Crystals of four elements, volume per atom, static permittivity, electronic permittivity and band gap

Computed with r2SCAN (unnamed code): volume per atom, static permittivity, electronic permittivity and band gap for 9 crystals of four elements.

\begin{tabular}{lrrrr}
\hline
crystal & volume per atom (Å³) & static relative permittivity & electronic relative permittivity & band gap (eV) \\
\hline
BaNa2SiTe4 (I-42m) & 35.2 & 11 & 5.44 & 1.387 \\
BaSr3CaO5 (Cm) & 17.3 & 48 & 3.62 & 3.106 \\
Ca2AuBrO2 (R-3m) & 19.8 & 9 & 4.03 & 3.253 \\
Rb2KTa3O9 (P3m1) & 13.1 & 80 & 4.83 & 2.825 \\
Ca2Mg4TeS5 (C2/m) & 20.8 & 17 & 5.26 & 2.148 \\
Al3In2AsP4 (R3m) & 23.0 & 11 & 8.30 & 1.700 \\
Al3Ga2AsP4 (R3m) & 20.9 & 10 & 8.35 & 1.734 \\
Ba2ZrSnO6 (Fm-3m) & 14.5 & 24 & 4.27 & 4.789 \\
Zn3Cd2SeS4 (R3m) & 22.5 & 9 & 5.65 & 1.692 \\
\hline
\end{tabular}

The volume per atom ranges from 13.1 Å³ for Rb2KTa3O9 to 35.2 Å³ for BaNa2SiTe4. Where the volume per atom is larger, the band gap is mostly smaller.

Ca2AuBrO2 and Rb2KTa3O9 go against this: Ca2AuBrO2 has the larger volume per atom (19.8 Å³ vs 13.1 Å³), yet its band gap is larger (3.253 eV vs 2.825 eV). Split the table: the 4 crystals that contain oxygen average 16.2 Å³ in volume per atom, the others 24.5 Å³.